This section reports maximum atomic spin moments of 19 crystals that contain oxygen, computed with HSE06 in VASP. The crystal structures had been relaxed with r2SCAN before these calculations. Unlike the other columns, the mean atomic mass is obtained from the formula and not computed.

```
crystal             mean atomic mass (u)  max. spin moment of an atom (μB)
Sr3Ni2O5 (Immm)                       46                             0.001
KLaRu2O6 (Imm2)                       48                             0.006
TiWSi2O8 (Imm2)                       35                             0.009
Ti2TaNbO8 (Pmmm)                      41                             0.624
RbV2O5 (Pmmn)                         33                             0.640
MgCd3Cu2O6 (P31m)                     49                             0.767
YSc2TiO6 (R32)                        32                             0.842
TiGaO3 (R3c)                          33                             0.887
TiWSi2O8 (Pmm2)                       35                             0.924
LaTiAl2O6 (P4/mmm)                    34                             0.941
VCdO3 (I4/mcm)                        42                             0.985
HfVO4 (P-42_1m)                       49                             0.996
HfTi2VO8 (P-4m2)                      38                             1.004
VO2 (P2_1/c)                          28                             1.046
KRu2BiO6 (Imm2)                       55                             1.427
In2NiO4 (I4/mmm)                      50                             1.586
ZrNiO3 (R3c)                          40                             1.687
Hf2FeNiO6 (R3)                        57                             3.691
Sc2FeRuO6 (C2/m)                      34                             4.047
```

No clear relation between the mean atomic mass and the maximum atomic spin moment is apparent in this table. In this table the maximum atomic spin moment is largest for Sc2FeRuO6 and smallest for Sr3Ni2O5, with values of 4.047 μB and 0.001 μB.